### Shear modulus, Debye temperature and formation energy for crystals of three elements

For 16 crystals of three elements I ran PBEsol calculations in the unnamed code. The table shows the resulting shear modulus, Debye temperature and formation energy.

| crystal | shear modulus (GPa) | elastic Debye temperature (K) | formation energy (eV/atom) |
|---|---|---|---|
| TlAg2I3 (Cmcm) | 7.1 | 108 | −0.47 |
| ZnCdTe2 (Cm) | 18.3 | 188 | −0.38 |
| Sn9Pb3O16 (C222) | 14.3 | 190 | −1.22 |
| K4Br3Cl (Im-3m) | 10.0 | 195 | −1.83 |
| CuAgSn (R3m) | 21.5 | 199 | 0.16 |
| In3Ru2Pb (Pmma) | 52.5 | 277 | 0.09 |
| MgTiSe3 (R-3) | 27.2 | 286 | −1.09 |
| HfZn3Ga3 (R-3m) | 50.8 | 323 | −0.19 |
| NbAsO4 (P-1) | 38.3 | 390 | −2.08 |
| AlCuRh2 (P4/mmm) | 88.7 | 433 | −0.52 |
| AlGaRu2 (Heusler) | 110.9 | 483 | −0.47 |
| VNi4Mo (Pmmn) | 105.3 | 499 | −0.20 |
| Mo3As2P (P-62c) | 121.4 | 504 | −0.43 |
| MoSiC2 (R3m) | 99.2 | 635 | 0.28 |
| Y3Sc4N7 (R-3m) | 141.6 | 741 | −1.92 |
| Ti2VC3 (Immm) | 210.1 | 975 | −0.80 |

I see a tendency for a higher Debye temperature to come with a higher shear modulus, with a few entries that don't follow it. I'd point to K4Br3Cl and ZnCdTe2 as one exception. The Debye temperature is 195 K for K4Br3Cl and 188 K for ZnCdTe2, while the shear modulus is 10.0 GPa for K4Br3Cl and 18.3 GPa for ZnCdTe2, so the shear modulus of K4Br3Cl is lower despite its higher Debye temperature. Of all the entries, Ti2VC3 comes out with the highest Debye temperature (975 K), while the lowest Debye temperature belongs to TlAg2I3 (108 K).